**Summary of band gap and formation energy across crystals of space group Fmm2 that contain oxygen**

Entries: 10 crystals of space group Fmm2 that contain oxygen. Columns: band gap and formation energy, as calculated with PBEsol in VASP 6.6.1. The mean atomic mass is not a calculated result. It follows from the formula.

| crystal | band gap (eV) | formation energy (eV/atom) | mean atomic mass (u) |
|---|---|---|---|
| Ca2V2S3O3 | 0.00 | −2.0054 | 32.6 |
| Al4TeSeO2 | 0.00 | −0.9239 | 43.3 |
| Sr3La3Ga2O10 | 0.00 | −2.7474 | 54.4 |
| Zr2HfSnTe2O6 | 0.00 | −2.3526 | 69.2 |
| La3Lu3Ga2O10 | 0.70 | −2.9162 | 68.9 |
| Zr2HfSnSe2O6 | 1.27 | −2.4931 | 61.1 |
| Ca2Zr2S3O3 | 1.30 | −2.5473 | 40.7 |
| MgZnO2 | 1.72 | −2.0883 | 30.4 |
| Zr2HfSnS2O6 | 1.89 | −2.5629 | 53.3 |
| Lu3GeN3O2 | 2.51 | −1.9145 | 74.6 |

In this set, the band gap does not follow the mean atomic mass in any clear way.